Calculated substitution energy and density of states near the Fermi level of boron-doped crystals

For 14 boron-doped crystals, the substitution energy and density of states near the Fermi level were calculated with PBE, using VASP. The results are given in the following table.

| crystal | crystal structure | defect | substitution energy (eV) | DOS within 0.4 eV of the Fermi level (states/eV per atom) |
|---|---|---|---|---|
| Ge3C | P3m1 | B-doped, cell of 36 atoms | −1.80 | 0.17 |
| HfTa3C4 | R-3m | B-doped, +3% biaxial strain in the (111) plane, cell of 32 atoms | 0.17 | 0.31 |
| TaNbC2 | P-6m2 | B-doped, cell of 32 atoms | 0.39 | 0.25 |
| TiAlC2 | R-3m | B-doped, cell of 28 atoms | 0.70 | 0.39 |
| TiMoC | P3m1 | B-doped, cell of 27 atoms | 0.77 | 0.66 |
| NbWMoC3 | P3m1 | B-doped, cell of 24 atoms | 0.93 | 0.45 |
| HfTiC2 | R-3m | B-doped, cell of 28 atoms | 1.13 | 0.18 |
| Si5Ge3C2 | R3m | B-doped, cell of 30 atoms | 1.18 | 0.19 |
| Hf3TaC4 | R-3m | B-doped, cell of 32 atoms | 1.22 | 0.22 |
| Al3Ga | C2/m | B-doped, cell of 36 atoms | 1.80 | 0.39 |
| ZrTiN2 | R-3m | B-doped, cell of 32 atoms | 2.32 | 0.37 |
| Zr6CN3 | R3 | B-doped, cell of 30 atoms | 2.73 | 0.59 |
| HfTiN | Cmmm | B-doped, cell of 24 atoms | 2.85 | 0.51 |
| Li2F | CdI2 type | B-doped, cell of 27 atoms | 7.51 | 0.16 |

Ordering the crystals by density of states near the Fermi level did not bring their substitution energy into any evident pattern. Among these crystals, B-doped Ge3C had the lowest substitution energy (−1.80 eV) and B-doped Li2F the highest (7.51 eV). All defects were neutral. Their energies were given relative to the pure elements, with which atoms were exchanged.